**Density, mean nearest-neighbour distance and minimum optical phonon frequency of crystals of space group R32 that contain oxygen**

The table below gathers 7 crystals of space group R32 that contain oxygen and gives their density, mean nearest-neighbour distance and minimum optical phonon frequency, all calculated with SevenNet-0 in SevenNet.

```
crystal	density (g/cm³)	mean nearest-neighbour distance (Å)	min. optical phonon at Γ (cm⁻¹)
LaFe2SbO6	6.388	2.08	-153.73
LaYAl2O6	5.807	2.00	-91.42
ScInO3	5.448	2.12	146.68
ScGaO3	4.911	2.02	159.12
SrSc2SnO6	4.853	2.05	-184.11
RbLiNb2O6	4.798	2.13	-233.63
ScAlO3	3.866	1.97	209.85
```

The minimum optical phonon frequency spans a range from −233.63 cm⁻¹ for RbLiNb2O6 up to 209.85 cm⁻¹ for ScAlO3. As a rule, crystals with a higher minimum optical phonon frequency here have a smaller mean nearest-neighbour distance, though the pattern is not without exceptions. The comparison between ScInO3 and SrSc2SnO6 breaks the pattern. The minimum optical phonon frequency is 146.68 cm⁻¹ for ScInO3 and −184.11 cm⁻¹ for SrSc2SnO6, but the mean nearest-neighbour distance of ScInO3, 2.12 Å, is larger than the 2.05 Å found for SrSc2SnO6. Averaged over the 4 crystals that contain scandium, the minimum optical phonon frequency comes to 82.88 cm⁻¹. The remaining crystals average −159.59 cm⁻¹. The table lists phonon frequencies, and where one of them is negative, it represents an imaginary frequency. That is a sign that this form of the structure is not stable.